Calculations with r2SCAN in VASP gave the defect formation energy and maximum gap near the Fermi level of 11 carbon interstitials, which are collected in the table below.

| crystal | crystal structure | defect | defect formation energy (eV) | max. gap near the Fermi level (eV) |
|---|---|---|---|---|
| KCuH3 | I4/mcm | C interstitial, cell of 31 atoms | 1.39 | 0.557 |
| Ta2O5 | Cmmm | C interstitial, cell of 29 atoms | 3.75 | 2.236 |
| CaH2CClO3 | C2/m | C interstitial, cell of 33 atoms | 4.26 | 2.081 |
| InN | wurtzite | C interstitial, cell of 37 atoms | 4.30 | 0.366 |
| Cr4AlCuSe8 | F-43m | C interstitial, cell of 29 atoms | 4.45 | 0.365 |
| HfSi4C5 | I-4 | C interstitial, cell of 41 atoms | 4.52 | 0.787 |
| ZnCO3 | R-3c | C interstitial, cell of 41 atoms | 5.02 | 2.373 |
| NiCO3 | R-3c | C interstitial, cell of 41 atoms | 5.56 | 0.760 |
| Si5SnC6 | C2 | C interstitial, cell of 37 atoms | 5.70 | 0.916 |
| SiC | P6_3mc | C interstitial, cell of 73 atoms | 7.31 | 0.841 |
| C | diamond | C interstitial, cell of 55 atoms | 12.28 | 1.170 |

Within this table, the defect formation energy showed no consistent dependence on the maximum gap near the Fermi level. The 4 crystals that contain oxygen had a mean maximum gap near the Fermi level of 1.863 eV, compared with 0.715 eV for the others.

Only neutral defects were considered, and the reference for exchanged atoms was the pure elements.